Crystals of space group P-3m1 and their calculated band gap, elastic constant C44 and elastic constant C33

These 9 crystals of space group P-3m1 are listed with their band gap, elastic constant C44 and elastic constant C33, which we calculated with PBE in VASP 6.6.1.

| crystal | band gap (eV) | C44 (GPa) | C33 (GPa) |
|---|---|---|---|
| Al3Ni2Rh | 0.000 | 43 | 319.87 |
| NiPdBi2 | 0.000 | 42 | 122.09 |
| TaMoN2 | 0.000 | 260 | 766.95 |
| Cd2SnSe3 | 0.000 | 27 | 83.71 |
| GaIn2N3 | 0.181 | 92 | 357.60 |
| CaCd2As2 | 0.205 | 26 | 78.63 |
| AlGaCu2O4 | 1.201 | 34 | 486.11 |
| KTlBr2 | 3.240 | 9 | 27.32 |
| Na3I2Cl | 3.291 | 11 | 28.21 |

- A higher elastic constant C44 usually comes with a higher elastic constant C33 here, with some exceptions.
- The trend fails for Al3Ni2Rh and AlGaCu2O4. Al3Ni2Rh leads in elastic constant C44, 43 GPa to 34 GPa, and yet its elastic constant C33 of 319.87 GPa is lower than the 486.11 GPa of AlGaCu2O4.
- The elastic constant C44 spans from KTlBr2, at 9 GPa, to TaMoN2, at 260 GPa.